**Crystals that contain molybdenum compared by band gaps**

Calculations with LDA in Elk gave the band gaps of the 15 crystals that contain molybdenum in this table. Structures: relaxed with PBE+D3(BJ) before the calculations reported here. The formula alone fixes the mean atomic mass, so it is not a result of the calculations.

```
crystal     structure  band gap (eV)  mean atomic mass (u)
ZrMoS4          P-6m2          0.000                 52.57
ReMo3Se2S6       P3m1          0.000                 68.70
WMoSe4         Pmn2_1          0.000                 99.28
MoAs2          I4/mmm          0.000                 81.93
TaMo2Se3S3       P3m1          0.000                 78.44
MoTeS           P-3m1          0.000                 85.20
ReMoSe2S2       P-6m2          0.000                 84.04
Mo2TeSe2S        P3m1          0.423                 84.92
WMoTeSeS2        P3m1          0.452                 91.75
Mo2SeS3         P-3m1          0.469                 61.18
Mo4Se7S          P3m1          0.527                 80.72
WMoTeSe3         P3m1          0.605                107.38
Mo4TeSe7           Pm          0.612                 88.68
MoSe2             R3m          0.692                 84.63
W3MoS8          P-6m2          0.747                 75.33
```

The band gap gives no clear guide to the mean atomic mass here.